**Calculated formation energy, volume per atom, maximum zone-centre phonon frequency without LO shift and density of states near the Fermi level of crystals that contain indium**

For 16 crystals that contain indium, formation energy, volume per atom, maximum zone-centre phonon frequency without LO shift and density of states near the Fermi level were computed with the unnamed code at the PBE level and are collected below.

| crystal | formation energy (eV/atom) | volume per atom (Å³) | max. phonon at Γ, no LO shift (cm⁻¹) | DOS within 0.2 eV of the Fermi level (states/eV per atom) |
|---|---|---|---|---|
| In4Ag (I4/mmm) | 0.0070 | 25.0 | 100.99 | 0.4 |
| In4Au (I4/mmm) | −0.0595 | 25.1 | 110.06 | 0.4 |
| In4AuPt (R-3m) | −0.3591 | 23.6 | 132.99 | 0.4 |
| In4CuAg (I422) | 0.0041 | 21.9 | 158.67 | 0.4 |
| InPt5Pb (P4/mmm) | −0.1926 | 18.6 | 171.34 | 0.5 |
| AlIn6 (C2/m) | 0.0602 | 26.1 | 176.00 | 0.5 |
| In2Ni3Bi2 (C2/m) | −0.0338 | 20.2 | 200.69 | 0.5 |
| MgIn2As2 (R-3m) | −0.2701 | 25.8 | 208.60 | 0.1 |
| Al2In2CoAu (R-3m) | −0.2060 | 20.0 | 337.17 | 0.5 |
| In2CN (P4/mmm) | 0.9230 | 13.5 | 450.93 | 0.5 |
| In2CN (R-3m) | 0.9212 | 13.6 | 484.86 | 0.4 |
| TiInO3 (cubic perovskite) | −2.0472 | 12.0 | 498.81 | 0.3 |
| Mg3InB (Pm-3m) | 0.1615 | 20.1 | 526.07 | 0.4 |
| Ti3InN4 (Pm-3m) | −0.9468 | 10.5 | 609.39 | 0.5 |
| TiNbInC (P-6m2) | −0.6217 | 15.5 | 621.95 | 0.4 |
| AlInCuO4 (R3m) | −1.6776 | 11.5 | 666.38 | 0.4 |

We find the lowest maximum zone-centre phonon frequency without LO shift for In4Ag, 100.99 cm⁻¹, and the highest for AlInCuO4, 666.38 cm⁻¹. Where the maximum zone-centre phonon frequency without LO shift is higher, the volume per atom is usually smaller.

Compared with In4CuAg, MgIn2As2 has a higher maximum zone-centre phonon frequency without LO shift (208.60 cm⁻¹ versus 158.67 cm⁻¹) and yet a larger volume per atom (25.8 Å³ versus 21.9 Å³). Likewise, AlIn6 shows a higher maximum zone-centre phonon frequency without LO shift than In4Ag (176.00 cm⁻¹ versus 100.99 cm⁻¹), while its volume per atom (26.1 Å³) is larger than that of In4Ag (25.0 Å³). A mean maximum zone-centre phonon frequency without LO shift of 576.72 cm⁻¹ is found for the 3 crystals that contain titanium. The remaining crystals average 286.52 cm⁻¹. No conclusion on whether these crystals can be made follows from the calculations, and some have never been made.